**Point defects in crystals that contain phosphorus and their defect formation energy, outward shift of the neighbours and maximum shift of a host atom**

This table presents the defect formation energy, outward shift of the neighbours and maximum shift of a host atom of 7 point defects in crystals that contain phosphorus. The values were computed with PBEsol using VASP 6.6.1.

```
crystal	crystal structure	defect	defect formation energy (eV)	mean outward shift of neighbours (Å)	max. shift of a host atom (Å)
GaIn4As2P3	R3m	Ga-on-In antisite (site 1 of 4), cell of 30 atoms	-0.2	-0.1	0.14
Ga3In3AsP5	P3m1	P-on-Ga antisite (site 2 of 3), cell of 36 atoms	2.3	0.0	0.17
GaIn5P6	P3m1	Ga-on-P antisite (site 1 of 6), cell of 36 atoms	2.1	0.1	0.14
Al3InP4	P-43m	In-on-Al antisite, cell of 32 atoms	0.8	0.1	0.14
MoP	NiAs type	Mo-on-P antisite, +1% biaxial strain in the (0001) plane, cell of 36 atoms	6.4	0.2	0.31
Al4Sb2AsP	Cm	Sb-on-P antisite, cell of 32 atoms	0.7	0.2	0.24
GaBAsP	P3m1	P-on-B antisite, cell of 36 atoms	0.8	0.3	0.37
```

Among the crystals in the table, the P-on-B antisite in GaBAsP has the largest outward shift of the neighbours, at 0.3 Å, while the Ga-on-In antisite in GaIn4As2P3 has the smallest, at −0.1 Å. A larger maximum shift of a host atom is usually accompanied by a larger outward shift of the neighbours in this table.

An exception is the P-on-Ga antisite in Ga3In3AsP5 compared with the Ga-on-P antisite in GaIn5P6. Its maximum shift of a host atom is larger: 0.17 Å versus 0.14 Å. Its outward shift of the neighbours is smaller: 0.0 Å versus 0.1 Å. The 4 crystals that contain indium have a mean outward shift of the neighbours of 0.0 Å, compared with 0.2 Å for the others. Only neutral defects are treated, and the energies assume that atoms are exchanged with the pure elements.